The table lists elastic constant C11, band gap, elastic constant C12 and Poisson's ratio for 13 crystals of space group P3m1 that contain sulfur. All values were calculated with PBE in VASP 6.6.1.

```
crystal     C11 (GPa)  band gap (eV)  C12 (GPa)  Poisson's ratio
ZnHg2Te2S          46           0.00       37.8            0.411
Hg3TeS2            65           0.00       32.9            0.361
Hg4SeS3            68           0.00       40.8            0.360
CdHg2S3            79           0.00       40.8            0.359
Hg4TeSeS2          60           0.00       35.8            0.359
Hg3TeSeS           62           0.00       30.8            0.354
ZnCd2HgS4          78           0.62       43.4            0.349
Zn2CdHg3S6         77           0.21       44.0            0.347
ZnCd2S3            87           1.16       41.4            0.341
Mg2ZnS3            97           2.53       43.5            0.331
Be2Hg2SeS3         81           0.45       40.4            0.322
Zn5CdSeS5         102           1.20       46.8            0.307
Zn2Be2SeS3        123           2.06       48.6            0.277
```

The 9 crystals that contain mercury have a mean band gap of 0.14 eV. The others average 1.74 eV. Sort the rows by Poisson's ratio, and the band gap mostly falls. One exception is ZnCd2S3. Its Poisson's ratio is higher than that of Be2Hg2SeS3, 0.341 against 0.322. Yet its band gap is larger, 1.16 eV against 0.45 eV.